## Crystals of space group P4mm that contain platinum: calculated elastic constant C12, volume per atom, shear modulus and elastic constant C13

The elastic constant C12, volume per atom, shear modulus and elastic constant C13 in this table belong to 9 crystals of space group P4mm that contain platinum and result from calculations with MACE-MPA-0 in MACE 0.3.16.

```
crystal,C12 (GPa),volume per atom (Å³),shear modulus (GPa),C13 (GPa)
MnPdPt2,112.18,15.2,63.51,170
FeNi9PdPt,165.52,11.9,91.73,168
Zr2ZnPt,105.68,18.7,38.84,113
Mn2Pt3Ir3B2,124.39,14.0,49.83,131
Fe2Pd3Pt3,166.07,14.9,89.49,166
MnCoNi3Pt3,169.42,13.3,89.90,166
Hf2ZnPt,116.19,18.1,51.21,119
Ti2ZnPt,140.29,15.5,51.14,109
CoPtRu2Si8,140.28,14.8,32.26,162
```

Sort the table by volume per atom, and the elastic constant C12 mostly decreases along it. Compare Fe2Pd3Pt3 and Mn2Pt3Ir3B2: the volume per atom is 14.9 Å³ for Fe2Pd3Pt3 and 14.0 Å³ for Mn2Pt3Ir3B2, while the elastic constant C12 is 166.07 GPa and 124.39 GPa. So Fe2Pd3Pt3 has the larger volume per atom but a higher elastic constant C12. Go down the group in Ti2ZnPt 15.5 Å³, Zr2ZnPt 18.7 Å³, Hf2ZnPt 18.1 Å³, and the volume per atom changes direction along the way. Zr2ZnPt has the largest volume per atom in the table, 18.7 Å³, and FeNi9PdPt has the smallest, 11.9 Å³.